For 14 point defects in crystals that contain molybdenum, the substitution energy, change in volume per atom and distance to the site's neighbours were computed at the PET-OMat-S level with UPET. The values are given in the table.

```
crystal	crystal structure	defect	substitution energy (eV)	change in volume (%)	mean distance to neighbours (Å)
MoN	P6_3/mmc	Ti-doped, cell of 32 atoms	-2.938	-0.48	2.140
WMoN2	P6_3/mmc	Zr-doped, cell of 32 atoms	-2.592	1.05	2.278
MoGe2	I4/mmm	Ti-doped, cell of 27 atoms	-0.677	0.46	2.743
Mo	bcc	V-doped, cell of 32 atoms	-0.455	-0.48	2.719
NbCo4Mo	F-43m	Zr-doped, cell of 24 atoms	-0.332	1.15	2.843
HfMoCN	P3m1	Zr-doped, cell of 36 atoms	0.149	0.18	2.347
Al2Mo	Cmmm	Ga-doped, cell of 54 atoms	0.180	0.07	2.777
MoSn3S8	R-3m	Sb-doped, cell of 24 atoms	0.338	0.33	2.630
Ti2MoSi6	C222	W-doped, cell of 36 atoms	0.426	0.04	2.669
ZrMo2	cubic Laves	Ta-doped, cell of 24 atoms	0.443	-0.90	3.162
Re3MoTe4S4	R3m	P-doped, cell of 24 atoms	0.756	0.06	2.377
Al10WMo	P312	Cd-doped, cell of 48 atoms	1.380	0.88	2.840
MoSiC2	P3m1	Ga-doped, cell of 32 atoms	1.524	1.36	2.026
VMo3N4	P-3m1	Mn-doped, cell of 32 atoms	1.644	-0.02	2.126
```

The substitution energy and the distance to the site's neighbours did not follow each other in any evident way. The calculations placed Ta-doped ZrMo2 at the top of the range in distance to the site's neighbours, with 3.162 Å, and Ga-doped MoSiC2 at the bottom, with 2.026 Å. Averaged over the 4 crystals that contain nitrogen, the distance to the site's neighbours was 2.223 Å. The remaining crystals averaged 2.679 Å.

The defects considered carried no charge, and their energies were given relative to the pure elements with which atoms were exchanged.